For 11 films that contain silicon, the table reports the density of states near the Fermi level and work function. These are calculated values: VASP was used with BLYP throughout. The calculations use structures that had first been relaxed with PBEsol.

| crystal | crystal structure | film | DOS within 0.2 eV of the Fermi level (states/eV per atom) | work function (eV) |
|---|---|---|---|---|
| LaMn2Si2(101) | I4/mmm | 7.4 Å | 0.898 | 4.0 |
| MoSiGe(110) | I4mm | 4.6 Å | 0.722 | 3.9 |
| LaRu2Si2(100) | I4/mmm | 8.4 Å | 0.721 | 3.9 |
| V2Ni3Si4(111) | – | 9 Å, V at the surface | 0.601 | 3.5 |
| TiSiGe(110) | F222 | 8.4 Å | 0.569 | 3.7 |
| SnGeSiC(11-20) | R3m | 5.6 Å | 0.449 | 4.5 |
| NiSi2(111) | – | 9 Å, Si at the surface | 0.369 | 4.2 |
| HfSi2(001) | Cmcm | 9.1 Å | 0.357 | 4.0 |
| MgSi(010) | P-1 | 17.3 Å | 0.296 | 2.9 |
| SiGeP2(010) | Cm | 8.6 Å | 0.247 | 4.7 |
| BaCaSi4(110) | C222_1 | 19.5 Å | 0.239 | 2.4 |

The work function ranges from 2.4 eV for BaCaSi4(110) to 4.7 eV for SiGeP2(010). Knowing the density of states near the Fermi level of a crystal in this set does not tell you much about its work function. Among the crystals, 4 contain germanium. Their mean work function is 4.2 eV, compared with 3.6 eV for the others.